### Band gap, ionisation energy and electron affinity computed for films with (100) faces

The following table gives calculated band gap, ionisation energy and electron affinity for 13 films with (100) faces. The calculations used HSE06@PBE and were carried out with GPAW. Before the present calculations, each structure was relaxed with PBEsol.

| crystal | crystal structure | film | band gap (eV) | ionisation energy (eV) | electron affinity (eV) |
|---|---|---|---|---|---|
| Si5Ge(100) | I-4m2 | 3.9 Å, H-capped | 2.887 | 5.5 | 2.59 |
| Al5AsP4(100) | I-4 | 4.4 Å | 0.660 | 5.5 | 4.87 |
| AlIn2As3(100) | I-4m2 | 4.2 Å | 2.147 | 5.5 | 3.38 |
| Si3GeC2(100) | C2 | 9.9 Å | 1.066 | 5.5 | 4.47 |
| In2SeS(100) | Pmn2_1 | 4.0 Å | 1.895 | 5.8 | 3.93 |
| Al4GaP5(100) | Imm2 | 5.8 Å | 1.045 | 6.0 | 4.99 |
| GaInS2(100) | Pmn2_1 | 3.8 Å | 1.925 | 6.1 | 4.20 |
| Hf2SeO3(100) | – | 10 Å, Se at the surface | 1.734 | 6.1 | 4.40 |
| Zr3Hf2O10(100) | – | 9 Å, Hf at the surface | 5.033 | 6.3 | 1.31 |
| LiInO2(100) | I4_1/amd | 8.7 Å | 3.280 | 6.6 | 3.36 |
| Mg3Se2S(100) | I-4m2 | 8.3 Å | 3.821 | 6.9 | 3.10 |
| ZrHfO4(100) | Pmmn | 7.1 Å | 5.413 | 7.0 | 1.60 |
| ZrGeO4(100) | C2/m | 11.2 Å | 5.272 | 8.1 | 2.83 |

Across the table, the band gap mostly rises with the ionisation energy, though not in every case. Hf2SeO3(100) and Si5Ge(100) run against the tendency: with an ionisation energy of 6.1 eV against 5.5 eV, Hf2SeO3(100) has the higher ionisation energy, whereas its band gap, 1.734 eV against 2.887 eV, is smaller. For the 3 crystals that contain zirconium, the ionisation energy averages 7.1 eV. The other crystals average 6.0 eV.